### Calculated volume per atom and bulk modulus of crystals of space group Pmm2

For 16 crystals of space group Pmm2, volume per atom and bulk modulus were computed with SevenNet at the SevenNet-0+D3(BJ) level and are collected below.

| crystal | volume per atom (Å³) | bulk modulus (GPa) |
|---|---|---|
| ThCa2HfBr12 | 28.42 | 23.74 |
| In2BrClO2 | 20.96 | 26.88 |
| Ti2IBrN2 | 19.03 | 41.44 |
| HfTiN2Cl2 | 17.84 | 42.20 |
| Ti2BrN2Cl | 17.07 | 43.81 |
| Ti2BrN2F | 14.64 | 56.14 |
| Al2SbAs | 25.63 | 61.90 |
| Ga4SbAsP2 | 22.40 | 70.00 |
| Zr2SeO3 | 17.46 | 77.80 |
| YAgSO | 18.57 | 79.39 |
| NaLiMn2O4 | 10.32 | 98.55 |
| NbAlPb2O6 | 12.56 | 136.28 |
| KLaHf2O6 | 13.86 | 152.07 |
| Sr2ZrHfO6 | 14.32 | 155.63 |
| KLiTa2O6 | 12.71 | 164.49 |
| NaLiTa2O6 | 12.48 | 167.15 |

A higher bulk modulus mostly goes with a smaller volume per atom, though not in every case. An exception is Ga4SbAsP2, whose bulk modulus of 70.00 GPa exceeds that of HfTiN2Cl2 (42.20 GPa), yet whose volume per atom (22.40 Å³) is larger than that of HfTiN2Cl2 (17.84 Å³). The 3 crystals that contain lithium have a mean volume per atom of 11.84 Å³, the others 18.67 Å³.